Here we collect the distance to the site's neighbours and gap between filled and empty levels of 13 arsenic-doped crystals that contain phosphorus. Every value was calculated with PBEsol, using VASP.

| crystal | crystal structure | defect | mean distance to neighbours (Å) | gap between filled and empty levels (eV) |
|---|---|---|---|---|
| NbP | I4_1md | As-doped, cell of 36 atoms | 2.57 | 0.05 |
| Cs3P2Cl9 | P-3m1 | As-doped, cell of 28 atoms | 2.37 | 2.00 |
| Na4HgP2 | R-3m | As-doped, cell of 28 atoms | 2.48 | 0.86 |
| Al3Ga3Sb2P4 | Pmm2 | As-doped, cell of 24 atoms | 2.47 | 0.68 |
| GaAlP2 | R3m | As-doped, −2.4% biaxial strain in the (0001) plane, cell of 32 atoms | 2.39 | 1.03 |
| TaPO5 | C2/c | As-doped, cell of 28 atoms | 1.70 | 3.64 |
| TlPbPS4 | Pnma | As-doped, cell of 28 atoms | 2.18 | 1.52 |
| SrZn2P2 | P-3m1 | As-doped, cell of 30 atoms | 2.52 | 0.68 |
| NbPO5 | P4/nmm | As-doped, cell of 28 atoms | 1.68 | 3.26 |
| PbPTe3 | – | As-doped, sheet, cell of 30 atoms | 2.57 | 0.89 |
| BaLi2MgP2O8 | P-3 | As-doped, cell of 42 atoms | 1.71 | 4.86 |
| ZnSnP2 | I-42d | As-doped, cell of 32 atoms | 2.52 | 0.00 |
| AlP | zinc blende | As-doped, cell of 32 atoms | 2.44 | 1.37 |

On the whole, crystals with a larger distance to the site's neighbours have a smaller gap between filled and empty levels, though not every pair follows this. As-doped PbPTe3 goes against this: its distance to the site's neighbours is larger than that of As-doped Al3Ga3Sb2P4 (2.57 Å against 2.47 Å), yet its gap between filled and empty levels is larger (0.89 eV against 0.68 eV). The mean gap between filled and empty levels is 3.92 eV among the 3 crystals that contain oxygen, compared with 0.91 eV among the rest.